We calculated the maximum gap near the Fermi level and maximum atomic spin moment of 9 point defects in crystals that contain nitrogen with PBEsol in Quantum ESPRESSO 7.5. The results are collected in the table.

| crystal | crystal structure | defect | max. gap near the Fermi level (eV) | max. spin moment of an atom (μB) |
|---|---|---|---|---|
| Li4NCl | C2/m | Mn-doped, −1.5% biaxial strain in the (10-10) plane, cell of 24 atoms | 0.537 | 2.9 |
| ScGaInN3 | Imm2 | Sc vacancy, −2.4% biaxial strain in the (001) plane, cell of 29 atoms | 0.650 | 0.5 |
| GaInN2 | Pmc2_1 | In vacancy, cell of 31 atoms | 0.207 | 0.5 |
| Ge2SiN4 | I-42d | Ge vacancy, cell of 27 atoms | 1.802 | 0.4 |
| Si3N4 | P6_3/m | 3.12% C | 2.782 | 0.4 |
| Si3Ge3N8 | R-3m | 3.12% C | 1.675 | 0.3 |
| Al3B5N8 | Cm | B vacancy (site 4 of 5), cell of 31 atoms | 2.060 | 0.2 |
| ScAlGa2N4 | P-42m | Pb-doped, cell of 32 atoms | 1.386 | 0.1 |
| Si2GeN4 | Cc | Al-doped, cell of 28 atoms | 3.006 | 0.1 |

In general, the maximum atomic spin moment is smaller where the maximum gap near the Fermi level is larger. Si3N4 with 3.12% C and Pb-doped ScAlGa2N4 run against this tendency. The maximum gap near the Fermi level is 2.782 eV for Si3N4 with 3.12% C and 1.386 eV for Pb-doped ScAlGa2N4, but the maximum atomic spin moment of Si3N4 with 3.12% C, 0.4 μB, is larger than that of Pb-doped ScAlGa2N4, 0.1 μB.